We ran PBEsol in VASP 6.6.1 on 13 crystals of three elements. What came out is the elastic constant C11 and elastic constant C12 you see in the table. Don't count the mean atomic mass as a result. It comes from the formula alone.

| crystal | structure | C11 (GPa) | C12 (GPa) | mean atomic mass (u) |
|---|---|---|---|---|
| Rb4HCl3 | P4/mmm | 26.36 | 16 | 56 |
| GaAlSb2 | I-42d | 80.71 | 39 | 85 |
| Zn2AsI | R3m | 88.53 | 37 | 83 |
| InNiSb2 | P-4m2 | 101.55 | 59 | 104 |
| Si5GeSn2 | P-42m | 117.26 | 50 | 56 |
| Ga4SbAs3 | P6_3mc | 118.68 | 42 | 78 |
| MgAl3Si8 | R-3m | 156.48 | 48 | 27 |
| LuBrO | P4/nmm | 157.68 | 37 | 90 |
| Mn2ZnNi | P4/mmm | 174.71 | 139 | 58 |
| Ti3Zn2W | P4/mmm | 203.80 | 132 | 76 |
| Fe4Co3Ni | Im-3m | 243.20 | 208 | 57 |
| NbAsO5 | P4/nmm | 249.46 | 61 | 35 |
| Y2AlN3 | P-3m1 | 320.05 | 135 | 41 |

For the elastic constant C11, the two ends are Y2AlN3 at 320.05 GPa and Rb4HCl3 at 26.36 GPa. Now compare the elastic constant C11 with the elastic constant C12. A higher elastic constant C11 mostly comes with a higher elastic constant C12. Here's an exception. The elastic constant C11 of LuBrO, 157.68 GPa, is higher than the 101.55 GPa of InNiSb2. Even so, the elastic constant C12 of LuBrO is lower: 37 GPa, where InNiSb2 has 59 GPa. Put NbAsO5 and Mn2ZnNi side by side as well. Elastic constant C11: 249.46 GPa for NbAsO5, 174.71 GPa for Mn2ZnNi. So NbAsO5 is the one with the higher elastic constant C11. Elastic constant C12: 61 GPa for NbAsO5, 139 GPa for Mn2ZnNi. Here the elastic constant C12 of NbAsO5 is the lower one. Now group them. Crystals that contain antimony: 3 of them, mean elastic constant C11 100.31 GPa. All the others: mean elastic constant C11 173.75 GPa.